# Crystals that contain niobium: mean nearest-neighbour distance and density

Using VASP and the optB88-vdW method, we computed the mean nearest-neighbour distance and density for 13 crystals that contain niobium, and the table gathers them in one place. The mean atomic mass was not computed in the calculations but derived from the formula.

```
crystal               mean nearest-neighbour distance (Å)  density (g/cm³)  mean atomic mass (u)
TaNbN2 (P4/mmm)                                    2.2177             11.4                  75.5
NbSnS4 (P-6m2)                                     2.5658              4.4                  56.6
NbSi (Cmmm)                                        2.6066              6.2                  60.5
NbCrN2 (P-6m2)                                     2.1198              7.3                  43.2
TaNbN2 (P-6m2)                                     2.2360             11.4                  75.5
NbZn2 (cubic Laves)                                2.6608              8.2                  74.6
TaNbW2 (C2/c)                                      2.7897             15.7                 160.4
Li2NbBiO6 (R3)                                     2.0286              5.7                  41.2
KLiNb2O6 (R3)                                      2.0077              4.3                  32.8
HfTa2NbAl2Co6 (P3m1)                               2.4948             10.7                  86.7
ZrNb2C3 (P-3m1)                                    2.2683              7.3                  52.2
NbB2 (P6/mmm)                                      2.0112              6.8                  38.2
NbMo3 (Cmmm)                                       2.7310              9.7                  95.2
```

As a rule of thumb, the density follows the mean atomic mass here. A crystal whose mean atomic mass is higher mostly has a density that is higher. Compare NbSnS4 and NbB2: the mean atomic mass is higher for NbSnS4 (56.6 u, against 38.2 u), while the density is lower (4.4 g/cm³, against 6.8 g/cm³).

At first it may seem odd that NbSnS4 is less dense than NbB2 while having the heavier atoms. The reason is that each atom takes up more room, 21.311 Å³ compared with 9.326 Å³, and that more than offsets the extra mass. The 4 crystals that contain tantalum have a mean density of 12.3 g/cm³, while the rest average 6.7 g/cm³.